We calculated the elastic constant C12 and electron–phonon coupling constant of 11 crystals that contain vanadium with PBEsol, using the unnamed code. The table collects the results.

| crystal | structure | C12 (GPa) | electron–phonon coupling λ |
|---|---|---|---|
| Nb2VCN2 | P-6m2 | 208.4 | 0.22 |
| TiTaVN3 | P-6 | 220.8 | 0.27 |
| V2InN | P6_3/mmc | 103.0 | 0.49 |
| TiVIrMo | F-43m | 142.7 | 0.17 |
| V2W3C5 | P-6m2 | 227.3 | 0.55 |
| ZrTiVC2 | R3m | 61.2 | 0.40 |
| ZrTaV2Ge2 | P4mm | 208.2 | 0.31 |
| ZrVC | R3m | 110.2 | 0.50 |
| VWN | R3m | 239.4 | 0.55 |
| TaVN | P4/nmm | 239.9 | 0.38 |
| VWPC | R3m | 129.7 | 0.63 |

The elastic constant C12 ranges from 61.2 GPa for ZrTiVC2 up to 239.9 GPa for TaVN. The electron–phonon coupling constant and the elastic constant C12 vary here without any clear connection.

These results say nothing about whether every crystal here can actually be made. Some exist only on paper.